We worked through 11 point defects in crystals that contain hafnium in VASP, computing the maximum shift of a host atom and outward shift of the neighbours of each with r2SCAN+D3(BJ), and the results went into the table below.

| crystal | crystal structure | defect | max. shift of a host atom (Å) | mean outward shift of neighbours (Å) |
|---|---|---|---|---|
| HfSeS | P-3m1 | S vacancy, cell of 23 atoms | 0.08 | 0.1 |
| Hf2SeS3 | P3m1 | S vacancy (site 3 of 3), cell of 23 atoms | 0.08 | 0.1 |
| Hf4TeSe7 | Pm | Se vacancy (site 6 of 7), cell of 23 atoms | 0.06 | 0.1 |
| ZrHfNbS6 | P3m1 | Zr-on-Nb antisite, cell of 36 atoms | 0.06 | 0.1 |
| HfTaSe4 | P-3m1 | Hf-on-Ta antisite, cell of 24 atoms | 0.04 | 0.0 |
| HfSnSe4 | P-3m1 | Se vacancy (next to 3 Sn), cell of 23 atoms | 0.59 | 0.0 |
| Zr2HfTaSe8 | P2/m | Zr vacancy (site 1 of 2), cell of 23 atoms | 0.21 | 0.0 |
| HfSnTe3S | Pm | S-on-Sn antisite, cell of 24 atoms | 0.34 | -0.1 |
| HfSnTe2Se2 | Pm | Sn-on-Te antisite (next to 2 Hf and 1 Sn), cell of 24 atoms | 0.93 | -0.1 |
| HfTaTe2S2 | P3m1 | Ta-on-Te antisite (next to 3 Ta), cell of 24 atoms | 0.29 | -0.3 |
| HfTeS2 | P2_1/m | Te vacancy, cell of 31 atoms | 0.86 | -0.4 |

There was a rough trend the other way round: a larger maximum shift of a host atom tended to come with a smaller outward shift of the neighbours. An exception we marked was the S vacancy in HfSeS. Its maximum shift of a host atom of 0.08 Å was larger than the 0.04 Å of the Hf-on-Ta antisite in HfTaSe4, but its outward shift of the neighbours of 0.1 Å came out larger than the 0.0 Å of the Hf-on-Ta antisite in HfTaSe4. Looking down the maximum shift of a host atom column, the Sn-on-Te antisite in HfSnTe2Se2 came out on top with 0.93 Å, while the Hf-on-Ta antisite in HfTaSe4 was at the other end with 0.04 Å.